The table lists elastic constant C12, Poisson's ratio and longitudinal speed of sound for 10 crystals of space group P3m1 that contain sulfur, calculated with PET-OMat-S in UPET.

```
crystal     C12 (GPa)  Poisson's ratio  longitudinal speed of sound (km/s)
MgPb2Se2S       33.66            0.282                               3.522
Zn3SeS2         42.36            0.288                               4.902
Zn4Se3S         41.77            0.291                               4.428
Mg2Zn2TeS3      35.52            0.315                               4.776
Mg3Zn2CdS6      45.43            0.331                               5.296
ZnHgTeS         34.88            0.331                               3.286
Hg3SeS2         33.64            0.339                               3.044
Cd2HgSe2S       34.66            0.347                               3.351
Cd3SeS2         38.13            0.348                               3.854
Mg8Te3Se4S      33.01            0.349                               4.190
```

A higher elastic constant C12 generally goes with a higher longitudinal speed of sound in this set. An exception: the elastic constant C12 of ZnHgTeS is higher than that of Mg8Te3Se4S (34.88 GPa against 33.01 GPa), whereas its longitudinal speed of sound is lower (3.286 km/s against 4.190 km/s). The mean elastic constant C12 is 39.99 GPa for the 5 crystals that contain zinc and 34.62 GPa for the remainder. Of the crystals listed, Mg3Zn2CdS6 has the highest elastic constant C12 (45.43 GPa) and Mg8Te3Se4S the lowest elastic constant C12 (33.01 GPa).

Not all of these crystals are necessarily possible to make. Calculations like these do not decide this, and some exist only on paper.